## Films with (0001) faces that contain oxygen: calculated band gap, electron affinity, ionisation energy and surface energy

For 7 films with (0001) faces that contain oxygen, the band gap, electron affinity, ionisation energy and surface energy were calculated with PBE in SIESTA and are given in the table.

```
crystal,crystal structure,film,band gap (eV),electron affinity (eV),ionisation energy (eV),surface energy (J/m²)
SiO2(0001),P3_121,12.7 Å,3.706,4.683,8.39,2.35
Ga2O3(0001),R-3c,6.8 Å,2.862,4.185,7.05,0.93
Sc2O3(0001),P-3m1,5.5 Å,3.873,3.018,6.89,0.54
YOF(0001),R-3m,6.3 Å,4.963,1.096,6.06,1.04
Al2O3(0001),R-3c,4.4 Å,3.510,2.160,5.67,1.94
GaInO3(0001),R-3,4.8 Å,1.291,3.918,5.21,1.18
Y2O3(0001),R-3c,5.1 Å,2.573,0.592,3.17,1.35
```

The values of surface energy span from 2.35 J/m² for SiO2(0001) down to 0.54 J/m² for Sc2O3(0001). The table shows no clear relation between the surface energy and the band gap.